## Density of states near the Fermi level and maximum atomic spin moment of point defects in crystals that contain titanium from calculation

In a series of VASP calculations with PBE, the density of states near the Fermi level and maximum atomic spin moment were determined for 6 point defects in crystals that contain titanium, and the table summarizes the outcome. As a preliminary step, the crystal structures had been relaxed with PBEsol, and these structures were then used unchanged.

```
crystal     crystal structure                      defect  DOS within 0.4 eV of the Fermi level (states/eV per atom)  max. spin moment of an atom (μB)
Ti2VPt                Heusler  Ag-doped, cell of 32 atoms                                                        1.0                             0.911
TiTaCo8Cu2                R3m                    12.5% Au                                                        1.1                             1.123
ZrTiCoSi2               I-4m2                      20% Ta                                                        0.8                             0.818
Ti4NiRu5               P4/mmm                      20% Fe                                                        0.6                             2.218
Ti2CrN3                  Immm                      10% Bi                                                        0.4                             2.242
Ti5VO10                  Amm2                       10% N                                                        0.4                             1.931
```

On the whole, the density of states near the Fermi level is lower where the maximum atomic spin moment is larger, even if not every pair of crystals follows this pattern. An exception to the trend appears when TiTaCo8Cu2 with 12.5% Au is compared with ZrTiCoSi2 with 20% Ta. The maximum atomic spin moment of TiTaCo8Cu2 with 12.5% Au, 1.123 μB, is larger than that of ZrTiCoSi2 with 20% Ta, 0.818 μB, and still its density of states near the Fermi level is higher, 1.1 states/eV per atom against 0.8 states/eV per atom.